# A table of calculated Young's modulus, density, density of states near the Fermi level and elastic constant C12 for crystals of space group Pm-3m

The table lists the Young's modulus, density, density of states near the Fermi level and elastic constant C12 of 8 crystals of space group Pm-3m, calculated with PBEsol in Quantum ESPRESSO 7.5.

```
crystal  Young's modulus (GPa)  density (g/cm³)  DOS within 0.2 eV of the Fermi level (states/eV per atom)  C12 (GPa)
As                      107.19              6.4                                                      0.420       32.9
La3AlN                  112.81              6.0                                                      0.515       34.3
Si                       71.67              2.9                                                      0.423       56.9
Ti3InC                  249.13              6.1                                                      0.674       79.0
MgHf3N4                 465.64             11.5                                                      0.148      108.3
Mg3CuO4                 264.97              4.5                                                      0.165      111.0
ZnNi3C                  185.52              8.2                                                      0.800      132.1
V4C3N                   541.40              6.1                                                      0.576      152.1
```

In general, a higher elastic constant C12 went together with a higher Young's modulus, although not in every case. Against this tendency, the elastic constant C12 of ZnNi3C (132.1 GPa) exceeded that of MgHf3N4 (108.3 GPa), while the Young's modulus of ZnNi3C, at 185.52 GPa, was lower than that of MgHf3N4, at 465.64 GPa. The calculations placed V4C3N at the top of the range in elastic constant C12, with 152.1 GPa, and As at the bottom, with 32.9 GPa. Grouping the crystals showed a mean elastic constant C12 of 121.1 GPa for the 3 that contain carbon, against 68.7 GPa for all others.